# Band gap, ionisation energy and electron affinity of films with (100) faces

This section reports calculated values of the band gap, ionisation energy and electron affinity for 11 films with (100) faces. All calculations were carried out in PySCF at the PBE level. All calculations used structures that had previously been relaxed with PBEsol.

| crystal | crystal structure | film | band gap (eV) | ionisation energy (eV) | electron affinity (eV) |
|---|---|---|---|---|---|
| Bi2Se3(100) | Pnma | 17.5 Å | 1.0 | 5.35 | 4.37 |
| In2PN(100) | Pmn2_1 | 7.6 Å | 0.9 | 5.26 | 4.38 |
| Al4BSb5(100) | Imm2 | 4.2 Å | 1.3 | 5.10 | 3.81 |
| Al5Sb3As2(100) | I-4m2 | 4.2 Å | 1.3 | 5.03 | 3.72 |
| In3SbP2(100) | Imm2 | 8.6 Å | 1.2 | 5.02 | 3.86 |
| In3As2P(100) | Imm2 | 6.4 Å | 0.5 | 4.92 | 4.44 |
| IrSbTe(100) | Pca2_1 | 16.0 Å | 0.3 | 4.86 | 4.59 |
| Pb3TeSeS(100) | I4mm | 8.7 Å | 0.7 | 4.57 | 3.85 |
| KLiZnS2(100) | I-4m2 | 5.9 Å | 1.4 | 4.53 | 3.15 |
| BaTe3(100) | P-42_1m | 7.9 Å | 1.1 | 4.43 | 3.35 |
| Ba2CdAs2(100) | Cmc2_1 | 4.6 Å | 1.1 | 2.48 | 1.41 |

In general, the electron affinity is smaller where the band gap is larger. A counterexample is provided by Al4BSb5(100) and Ba2CdAs2(100). The former has the larger band gap, 1.3 eV as opposed to 1.1 eV, but the larger electron affinity, 3.81 eV as opposed to 1.41 eV.

Another case of this kind concerns Bi2Se3(100) and Pb3TeSeS(100). The band gap of Bi2Se3(100), at 1.0 eV, is larger than the 0.7 eV found for Pb3TeSeS(100). Nevertheless, its electron affinity is larger, with 4.37 eV compared with 3.85 eV. The largest band gap in the table belongs to KLiZnS2(100) (1.4 eV), whereas the smallest band gap is found for IrSbTe(100) (0.3 eV). Averaged over the 3 crystals that contain tellurium, the band gap is 0.7 eV. The average for the other crystals is 1.1 eV.